The table below lists the volume per atom and density of 16 crystals of space group P6/mmm, all calculated with r2SCAN in VASP 6.6.1.

| crystal | volume per atom (Å³) | density (g/cm³) |
|---|---|---|
| Ir | 15.7 | 20.4 |
| BaAu2H2 | 17.0 | 10.4 |
| Nb | 19.2 | 8.0 |
| Ni2Si | 10.8 | 7.4 |
| KIr | 26.3 | 7.3 |
| Te | 29.3 | 7.2 |
| Cr | 12.2 | 7.1 |
| Ga | 18.2 | 6.3 |
| La | 37.5 | 6.1 |
| InSe | 27.3 | 5.9 |
| Y | 33.1 | 4.5 |
| Rb2Ag | 45.6 | 3.4 |
| KCl | 34.0 | 1.8 |
| Rb | 91.4 | 1.6 |
| Na | 38.0 | 1.0 |
| Li | 20.5 | 0.6 |

Of all the entries, Rb has the largest volume per atom, at 91.4 Å³, and Ni2Si has the smallest, at 10.8 Å³. If you sort by volume per atom, you will see the density fall as the volume per atom rises for most of the crystals, though not for every one. For La and Li the rule breaks down. The volume per atom is 37.5 Å³ for La and 20.5 Å³ for Li, while the density is 6.1 g/cm³ for La and 0.6 g/cm³ for Li, so the density of La is higher. Although La has the larger volume per atom, it is the denser of the two because its atoms are heavier on average, 138.9 u against 6.9 u for Li. Density is the mean atomic mass divided by the volume per atom, so this fully accounts for it.